# Table of density and mean nearest-neighbour distance: crystals of space group I4/mmm

We ran SevenNet-l3i5 calculations in SevenNet 0.13.0 for 12 crystals of space group I4/mmm, and the table shows the resulting density and mean nearest-neighbour distance. The mean atomic mass is not a calculated result. It follows directly from the formula.

| crystal | mean atomic mass (u) | density (g/cm³) | mean nearest-neighbour distance (Å) |
|---|---|---|---|
| Ca2ZnN2 | 34.7 | 3.525 | 2.071 |
| Ca3Cu2Cl2O4 | 34.7 | 3.879 | 2.255 |
| CoNi4Si10 | 38.3 | 4.814 | 2.332 |
| Ba4As2O | 102.2 | 4.989 | 2.936 |
| Ba3Zr2Te7 | 124.0 | 5.522 | 3.010 |
| YNi2B2C | 40.0 | 6.095 | 1.862 |
| Sn4PbSe5 | 107.7 | 6.318 | 3.024 |
| LiCu3 | 49.4 | 6.865 | 2.562 |
| LiAg3 | 82.6 | 7.953 | 2.897 |
| BaTa2Bi2O9 | 75.8 | 8.870 | 2.135 |
| Cu | 63.5 | 8.902 | 2.489 |
| LiAu3 | 149.5 | 14.576 | 2.868 |

As a rule of thumb for this set, the larger the mean nearest-neighbour distance, the higher the mean atomic mass, with some exceptions. An example that goes the other way: the mean nearest-neighbour distance of Ca3Cu2Cl2O4 (2.255 Å) is larger than that of YNi2B2C (1.862 Å), and still Ca3Cu2Cl2O4 has a lower mean atomic mass, 34.7 u compared with 40.0 u. The same happens with CoNi4Si10 and BaTa2Bi2O9. Although CoNi4Si10 has a larger mean nearest-neighbour distance than BaTa2Bi2O9 (2.332 Å versus 2.135 Å), its mean atomic mass of 38.3 u is lower than that of BaTa2Bi2O9, which is 75.8 u. For LiAg3 and LiAu3 the mean nearest-neighbour distance is almost the same (2.897 Å versus 2.868 Å), yet the mean atomic mass of LiAg3 is 82.6 u and that of LiAu3 is 149.5 u. Of all entries, YNi2B2C has the smallest mean nearest-neighbour distance and Sn4PbSe5 the largest, at 1.862 Å and 3.024 Å respectively.